Calculated minimum direct gap, effective electron mass and volume per atom for crystals that contain lead

None of the numbers in this table were measured. They are the minimum direct gap, effective electron mass and volume per atom of 9 crystals that contain lead, computed with PBEsol in VASP 6.6.1. One limitation applies throughout: calculations like these do not establish that each crystal can be made, and some are purely hypothetical.

```
crystal,minimum direct gap (eV),electron mass (mₑ),volume per atom (Å³)
HgPb3Te4 (R3m),0.629,0.11,41.915
Pb5Te2Se3 (R-3m),0.372,0.11,30.304
Cs2SnPbBr5Cl (Amm2),0.780,0.15,38.724
CsKPb2Br6 (P4/mmm),1.448,0.20,40.472
CdPbSe2 (P6_3mc),1.165,0.26,29.464
Hg3Pb2SeS4 (Imm2),0.530,0.34,29.537
Ca2ZrPbO6 (Fm-3m),2.879,0.36,14.215
KScPb2S6 (Amm2),0.507,0.46,29.773
SnPbOF2 (Pmmn),2.127,0.47,17.704
```

Compare Pb5Te2Se3 and KScPb2S6. Their volume per atom hardly differs, at 30.304 Å³ and 29.773 Å³, while their effective electron mass is clearly apart, at 0.11 mₑ and 0.46 mₑ. On the whole, the volume per atom and the effective electron mass move in opposite directions: where the volume per atom is larger, the effective electron mass is usually smaller. The tendency does not hold everywhere. Compared with Pb5Te2Se3, CsKPb2Br6 has a larger volume per atom (40.472 Å³ against 30.304 Å³) but a larger effective electron mass (0.20 mₑ against 0.11 mₑ).